What follows is a table of distance to the site's neighbours and change in volume per atom for 11 point defects in crystals that contain copper, all of it calculated with PET-OMat-S in UPET.

```
crystal    crystal structure                                             defect  mean distance to neighbours (Å)  change in volume (%)
CaLiCu4                 Cmmm  16.7% Zr, +0.5% biaxial strain in the (100) plane                           3.1343                -0.798
BaCu3O4                 Cmmm                                           8.33% Li                           2.0042                -0.696
LaCuTeO               P4/nmm                         Sb-doped, cell of 32 atoms                           2.5910                -0.066
TiNbAl5Cu             P4/mmm                         Ta-doped, cell of 32 atoms                           2.8508                 0.073
Co5Cu                 Pmn2_1                                              5% Fe                           2.5044                 0.320
Cu5AgSn2                Pmm2                                             25% Sb                           2.8897                 0.889
Al5CuIr                P-6m2                                             10% Au                           2.8905                 1.274
Na2Cu4S3                C2/m                                           8.33% As                           2.3677                 1.515
Cu3Pt             Cu3Au type                                           12.5% Pb                           2.7205                 2.213
Cu2Ru3Mo               P-6m2                                           16.7% Au                           2.7970                 2.430
Al3Cu                   C2/m                         Sn-doped, cell of 36 atoms                           2.9433                 2.436
```

In this table I find no clear connection between the distance to the site's neighbours and the change in volume per atom.